Crystals that contain niobium, calculated densities

The densities given here for 10 crystals that contain niobium come from PBEsol calculations in the unnamed code. The mean atomic mass is taken from the formula, not from any calculation.

```
crystal,structure,density (g/cm³),mean atomic mass (u)
Nb3Ir,Pm-3n,11.7,118
LaNb2,cubic Laves,8.1,108
NbSb,Cm,8.3,107
NbRh,Pmma,10.8,98
NbAs,zinc blende,5.9,84
NbP,WC type,6.6,62
YNbN3,R3c,5.9,45
Nb3N5,Cmcm,5.7,44
KNbO3,cubic perovskite,4.7,36
Li4NbO4,I4/m,3.2,21
```

Where the mean atomic mass is higher, the density is mostly higher as well. Against this, LaNb2 has a higher mean atomic mass than NbRh (108 u against 98 u) but a lower density (8.1 g/cm³ against 10.8 g/cm³). Density is mean atomic mass over volume per atom. For LaNb2 the volume per atom is 22.1 Å³, for NbRh only 15.1 Å³, so LaNb2 is less dense despite its heavier atoms. The density is highest for Nb3Ir and lowest for Li4NbO4, at 11.7 g/cm³ and 3.2 g/cm³.